In this table, 8 films that contain nickel appear with their band gap, electron affinity and ionisation energy. None of the numbers were measured. All were calculated with r2SCAN in VASP. Before these calculations, the crystal structures had been relaxed with PBEsol.

| crystal | crystal structure | film | band gap (eV) | electron affinity (eV) | ionisation energy (eV) |
|---|---|---|---|---|---|
| NiP2O6(11-20) | P-31m | 9.0 Å | 2.38 | 5.41 | 7.795 |
| NiS2(110) | Pa-3 | 3.9 Å | 0.19 | 5.39 | 5.577 |
| NiWO4(001) | P2/c | 9.8 Å | 1.52 | 5.37 | 6.893 |
| ZnNiAs2Te2(100) | Pmn2_1 | 4.3 Å | 0.69 | 4.38 | 5.075 |
| NiTeSe(11-20) | P3m1 | 3.7 Å | 0.15 | 4.29 | 4.441 |
| Mg3NiC4(010) | Immm | 8.6 Å | 0.34 | 3.57 | 3.910 |
| LuScNi2Sb2(11-20) | R3m | 4.3 Å | 0.40 | 3.30 | 3.703 |
| LuNiSb(110) | half-Heusler | 4.4 Å | 0.25 | 3.28 | 3.522 |

At the top end of the electron affinity range stands NiP2O6(11-20) with 5.41 eV. The bottom end is LuNiSb(110) with 3.28 eV. Across the table, a higher ionisation energy is mostly found in crystals whose electron affinity is larger. Not every pair follows this. NiS2(110) has a larger electron affinity than NiWO4(001), 5.39 eV against 5.37 eV, yet its ionisation energy is lower: 5.577 eV against 6.893 eV.